Defect formation energy and maximum shift of a host atom of point defects in crystals that contain hafnium

Below are 9 point defects in crystals that contain hafnium. For each, defect formation energy and maximum shift of a host atom were calculated with PET-OMat-S+D3(BJ), using UPET.

```json
[
  {"crystal": "Zr2HfSe3S3", "crystal structure": "P3m1", "defect": "S vacancy (site 1 of 3), cell of 35 atoms", "defect formation energy (eV)": 4.09, "max. shift of a host atom (Å)": 0.06},
  {"crystal": "ZrHfSnSe6", "crystal structure": "P3m1", "defect": "Sn vacancy, cell of 35 atoms", "defect formation energy (eV)": 4.59, "max. shift of a host atom (Å)": 0.08},
  {"crystal": "Hf3N4", "crystal structure": "Fd-3m", "defect": "Hf vacancy (6-fold site), cell of 27 atoms", "defect formation energy (eV)": 7.25, "max. shift of a host atom (Å)": 0.20},
  {"crystal": "ZrHf3O8", "crystal structure": "P-4m2", "defect": "Zr interstitial, cell of 49 atoms", "defect formation energy (eV)": 3.46, "max. shift of a host atom (Å)": 0.23},
  {"crystal": "CaHfO2F2", "crystal structure": "R3m", "defect": "Hf vacancy, cell of 23 atoms", "defect formation energy (eV)": 15.55, "max. shift of a host atom (Å)": 0.49},
  {"crystal": "ThCa2HfBr12", "crystal structure": "Pmm2", "defect": "Br vacancy (site 8 of 8), cell of 31 atoms", "defect formation energy (eV)": 2.85, "max. shift of a host atom (Å)": 0.70},
  {"crystal": "HfTiO4", "crystal structure": "Pmma", "defect": "Hf vacancy, cell of 23 atoms", "defect formation energy (eV)": 15.86, "max. shift of a host atom (Å)": 1.46},
  {"crystal": "ZrHfO4", "crystal structure": "P2_1/m", "defect": "Hf vacancy, cell of 23 atoms", "defect formation energy (eV)": 14.23, "max. shift of a host atom (Å)": 1.81},
  {"crystal": "HfSnSeS3", "crystal structure": "P3m1", "defect": "Se interstitial, cell of 25 atoms", "defect formation energy (eV)": 1.88, "max. shift of a host atom (Å)": 3.26}
]
```

Sorting by maximum shift of a host atom gives no clear order in the defect formation energy. The maximum shift of a host atom is largest for the Se interstitial in HfSnSeS3 (3.26 Å) and smallest for the S vacancy in Zr2HfSe3S3 (0.06 Å).

The defects carry no charge. Their energies assume atoms are exchanged with the pure elements.